Calculated work function, surface energy and mean nearest-neighbour distance for films with (110) faces

This table holds work function, surface energy and mean nearest-neighbour distance of 8 films with (110) faces, each computed with r2SCAN using VASP.

| crystal | crystal structure | film | work function (eV) | surface energy (J/m²) | mean nearest-neighbour distance (Å) |
|---|---|---|---|---|---|
| YAuSn(110) | half-Heusler | 9.4 Å | 3.8 | 1.336 | 2.8418 |
| Ac(110) | fcc | 11.7 Å | 2.7 | 0.707 | 3.8979 |
| Pd8Mo(110) | I4/mmm | 17.4 Å | 4.8 | 1.584 | 2.6925 |
| Nb2PtRu(110) | P4/mmm | 4.0 Å | 4.4 | 2.397 | 2.6181 |
| Ta(110) | bcc | 9.3 Å | 4.9 | 2.513 | 2.7779 |
| TiNbRu2(110) | Heusler | 8.7 Å | 4.5 | 2.253 | 2.6089 |
| YAg(110) | CsCl type | 15.2 Å | 3.4 | 1.084 | 3.0477 |
| FeSi2(110) | fluorite | 7.6 Å | 4.8 | 1.649 | 2.3100 |

Of all entries, Ta(110) has the largest work function at 4.9 eV, while Ac(110) has the smallest at 2.7 eV. As a rule, though not without exceptions, a crystal with a larger work function also has a higher surface energy. Pd8Mo(110) and Nb2PtRu(110) run against this: Pd8Mo(110) has the larger work function (4.8 eV against 4.4 eV), yet its surface energy is lower, 1.584 J/m² against 2.397 J/m².